How crystals of space group P4/mmm compare in volume per atom and density

For 10 crystals of space group P4/mmm, we calculated the volume per atom and density. The calculations used r2SCAN and were carried out in the unnamed code. The mean atomic mass is not a computed result. It follows directly from each formula.

| crystal | volume per atom (Å³) | mean atomic mass (u) | density (g/cm³) |
|---|---|---|---|
| Ti2NbAl5 | 15.938 | 40.44 | 4.214 |
| In2Pd | 21.282 | 112.02 | 8.740 |
| Mn2PdIr | 14.484 | 102.13 | 11.708 |
| SrZr2SnO6 | 14.269 | 48.48 | 5.641 |
| HfTa3O8 | 10.367 | 70.78 | 11.337 |
| TiTa3Ru2 | 16.162 | 132.14 | 13.577 |
| HfAlPd6 | 15.168 | 105.50 | 11.550 |
| Ta2RuW | 16.263 | 161.70 | 16.510 |
| ZnAgPt2 | 15.250 | 140.85 | 15.338 |
| Cs2ICl | 52.151 | 107.04 | 3.408 |

- Crystals with a higher mean atomic mass tend to have a higher density as well.
- In2Pd and Mn2PdIr go against this tendency. In2Pd has the higher mean atomic mass, 112.02 u against 102.13 u. Yet its density is lower, 8.740 g/cm³ against 11.708 g/cm³.
- Why is In2Pd less dense than Mn2PdIr despite its heavier atoms? The answer lies in volume. An atom of In2Pd takes up 21.282 Å³ on average. An atom of Mn2PdIr takes up 14.484 Å³, and that difference outweighs the mass.
- Ta2RuW has the highest density in the table. The lowest belongs to Cs2ICl.